# Minimum direct gap and electron affinity in films that contain tellurium

The table lists the minimum direct gap and electron affinity of 10 films that contain tellurium. All values were calculated with RPBE in SIESTA. The crystal structures had been relaxed with PBE before these calculations.

| crystal | crystal structure | film | minimum direct gap (eV) | electron affinity (eV) |
|---|---|---|---|---|
| MgZn4Te5(11-20) | R3m | 4.4 Å | 2.84 | 2.6 |
| Mg2Zn2HgTe5(11-20) | R3m | 4.5 Å | 2.51 | 3.0 |
| Mg2Cd2TeSe3(11-20) | P3m1 | 6.6 Å | 2.30 | 3.4 |
| Mg3Cd3Te2SeS3(10-10) | P31m | 13.0 Å | 2.04 | 3.7 |
| Mg2ZnHgTe4(11-20) | R3m | 6.9 Å | 1.91 | 3.3 |
| CdPbTe2(11-20) | R-3m | 9.0 Å | 1.30 | 3.8 |
| La2ZnP2Te(11-20) | P-6m2 | 9.2 Å | 1.19 | 3.0 |
| GaCuTeSe(010) | Cc | 12.5 Å | 0.99 | 3.7 |
| Ag2Te(001) | P2_1/c | 7.7 Å | 0.76 | 3.6 |
| TlBiTe2(10-10) | R-3m | 6.6 Å | 0.20 | 4.0 |

The electron affinity ranges from 2.6 eV for MgZn4Te5(11-20) to 4.0 eV for TlBiTe2(10-10). There is an inverse trend between the electron affinity and the minimum direct gap. Crystals with a larger electron affinity mostly show a smaller minimum direct gap. An exception is Mg3Cd3Te2SeS3(10-10). Its electron affinity of 3.7 eV is larger than the 3.0 eV of La2ZnP2Te(11-20). Its minimum direct gap of 2.04 eV is larger than the 1.19 eV of La2ZnP2Te(11-20). This is not the only exception. For CdPbTe2(11-20) and Ag2Te(001), the electron affinity is 3.8 eV and 3.6 eV, so CdPbTe2(11-20) has the larger electron affinity. The minimum direct gap is 1.30 eV for CdPbTe2(11-20) and 0.76 eV for Ag2Te(001), so the minimum direct gap of CdPbTe2(11-20) is larger. Among these crystals, 4 contain zinc. Their mean electron affinity is 3.0 eV. For the rest it is 3.7 eV.